Table of lattice thermal conductivity at 300 K, maximum zone-centre phonon frequency without LO shift and lattice parameter a for 13 crystals of space group P3m1 that contain selenium. The calculations were done in the unnamed plane-wave code with r2SCAN.

| crystal | lattice thermal conductivity at 300 K (W/(m K)) | max. phonon at Γ, no LO shift (cm⁻¹) | a (Å) |
|---|---|---|---|
| Zn2Cd2Te3Se | 2.4 | 215.0 | 4.385 |
| MgCd2Se3 | 5.6 | 315.5 | 4.296 |
| Zn3CdTe2Se2 | 4.6 | 222.9 | 4.224 |
| ZnCd2Se3 | 4.9 | 219.3 | 4.215 |
| MgZn3Te2Se2 | 7.8 | 324.2 | 4.206 |
| Cd6SeS5 | 7.5 | 294.0 | 4.192 |
| Zn4Te2SeS | 7.8 | 305.8 | 4.124 |
| InCuSe2 | 3.9 | 230.7 | 4.097 |
| MgZn3Se4 | 12.8 | 320.7 | 4.048 |
| Zn3Hg3Se2S4 | 1.3 | 326.5 | 4.046 |
| Zn3Se2S | 13.7 | 331.4 | 3.936 |
| MgZn3SeS3 | 13.4 | 381.8 | 3.905 |
| MgZn5Se2S4 | 13.0 | 373.5 | 3.904 |

Of all crystals in the table, Zn2Cd2Te3Se has the largest lattice parameter a (4.385 Å) and MgZn5Se2S4 the smallest lattice parameter a (3.904 Å). On the whole, crystals with a higher maximum zone-centre phonon frequency without LO shift have a smaller lattice parameter a, though not every pair follows this.

Not every pair follows it. For MgCd2Se3 the maximum zone-centre phonon frequency without LO shift is 315.5 cm⁻¹ and for InCuSe2 it is 230.7 cm⁻¹, but the lattice parameter a of MgCd2Se3 (4.296 Å) is larger than that of InCuSe2 (4.097 Å). Mean lattice parameter a: 4.262 Å for the 5 crystals that contain cadmium, 4.033 Å for all others. Keep in mind that these calculations say nothing about whether every crystal here can actually be made. Some exist only on paper.